I used the unnamed code with r2SCAN to calculate the mean nearest-neighbour distance, electron affinity, surface energy and minimum direct gap of 14 films that contain oxygen, and the table lists the results.

```
crystal          crystal structure    film  mean nearest-neighbour distance (Å)  electron affinity (eV)  surface energy (J/m²)  minimum direct gap (eV)
ZnAlNO(100)                 Pca2_1  11.0 Å                                 1.83                    3.49                    1.7                    2.234
PbSeO3(001)                 P2_1/m  12.8 Å                                 1.86                    2.09                    0.2                    3.857
MgSc2GeO6(010)              P2_1/c   5.3 Å                                 1.89                    2.65                    1.5                    3.927
MgZnO2(10-10)                 R-3m   4.3 Å                                 1.89                    2.92                    2.1                    1.229
ScAlMgO4(11-20)                R3m   8.2 Å                                 1.89                    1.58                    1.4                    4.297
ZrTiO4(001)                   P2/c  10.2 Å                                 1.93                    3.62                    1.2                    2.740
YTaO4(110)                    C2/c  14.2 Å                                 1.96                    1.03                    1.2                    4.508
LaNbO4(110)                   C2/c  14.6 Å                                 1.96                    1.00                    1.1                    4.394
HfSnO4(100)                   Cmmm  10.2 Å                                 2.02                    5.84                    1.3                    1.774
ZrO2(010)                   P2_1/c  13.1 Å                                 2.05                    1.24                    2.6                    2.475
Na3BiO4(100)                 I-42m   7.9 Å                                 2.08                    5.03                    0.8                    1.099
SnPbO3(110)                   Cmcm   9.3 Å                                 2.09                    3.46                    0.9                    2.102
CaZnO2(11-20)                 R-3m   8.0 Å                                 2.14                    2.28                    1.4                    1.856
LaClO(100)                  P4/nmm   4.1 Å                                 2.51                    2.04                    0.5                    5.236
```

Among these crystals, the electron affinity reaches its maximum of 5.84 eV for HfSnO4(100) and its minimum of 1.00 eV for LaNbO4(110). The table shows a general trend of smaller minimum direct gaps in crystals with larger electron affinities. ZrTiO4(001) does not fit this tendency: its electron affinity is larger than that of CaZnO2(11-20) (3.62 eV against 2.28 eV), yet its minimum direct gap is larger (2.740 eV against 1.856 eV).